Electron affinity and minimum direct gap of films with (010) faces

For 6 films with (010) faces, the electron affinity and minimum direct gap were obtained from LDA calculations carried out with GPAW 26.7.0, and the results are collected in the following table. The atomic positions and cell shapes had been optimized beforehand with PBEsol.

```
crystal            crystal structure    film  electron affinity (eV)  minimum direct gap (eV)
NaHO(010)                     P2_1/m   5.1 Å                   2.045                    2.465
CsGaSe3(010)                  P2_1/c  19.2 Å                   2.837                    1.723
ZnBe2CdTe3Se(010)                 Cm   8.2 Å                   3.548                    2.181
AlIn4As2P3(010)                   Cm   8.3 Å                   4.111                    1.217
TiGeO4(010)                     Cmmm  12.9 Å                   6.806                    1.274
GeSnO4(010)                     Cmmm  13.1 Å                   6.845                    0.968
```

Among the crystals in the table, NaHO(010) has the largest minimum direct gap, at 2.465 eV, while GeSnO4(010) has the smallest, at 0.968 eV. As a rule, those crystals whose electron affinity is larger have a minimum direct gap that is smaller. Not every pair follows the trend. ZnBe2CdTe3Se(010), whose electron affinity is larger than that of CsGaSe3(010) (3.548 eV versus 2.837 eV), has a minimum direct gap of 2.181 eV, which is larger than the 1.723 eV found for CsGaSe3(010).